### Films that contain aluminium: mean nearest-neighbour distance and surface energy

This page collects calculated mean nearest-neighbour distance and surface energy for 14 films that contain aluminium. The calculations used PET-OMAD-S in UPET.

```
crystal             crystal structure    film  mean nearest-neighbour distance (Å)  surface energy (J/m²)
AlTlSeS(11-20)                    R3m   7.3 Å                                 2.53                   0.20
Al3InBi3As(010)                    Cm  11.1 Å                                 2.62                   0.37
Al2Ga2InSb5(11-20)                R3m   4.4 Å                                 2.63                   0.46
Al2GaInSb2P2(010)                  Cm  10.4 Å                                 2.46                   0.49
Al3Ga2Sb4As(100)                 Imm2   8.7 Å                                 2.59                   0.58
ZnAlGa(0001)                     R-3m   6.9 Å                                 2.54                   0.65
AlAs(110)                   rock salt  13.0 Å                                 2.55                   0.86
Al5Cd(001)                       P2/m  14.4 Å                                 2.86                   0.93
Al4GaP5(11-20)                    R3m   7.7 Å                                 2.33                   0.99
Y2Al3SiSn(010)                     Cm   8.2 Å                                 2.72                   1.12
Al12W(001)                       Im-3   3.8 Å                                 2.67                   1.37
TiAl2(010)                       Cmmm   6.1 Å                                 2.72                   1.71
Al4CuRu(100)                     I422   5.9 Å                                 2.47                   1.85
Ti2AlC(11-20)                P6_3/mmc   7.7 Å                                 2.20                   2.56
```

The mean nearest-neighbour distance ranges from 2.20 Å for Ti2AlC(11-20) to 2.86 Å for Al5Cd(001). Sorting by surface energy does not bring any clear order into the mean nearest-neighbour distance.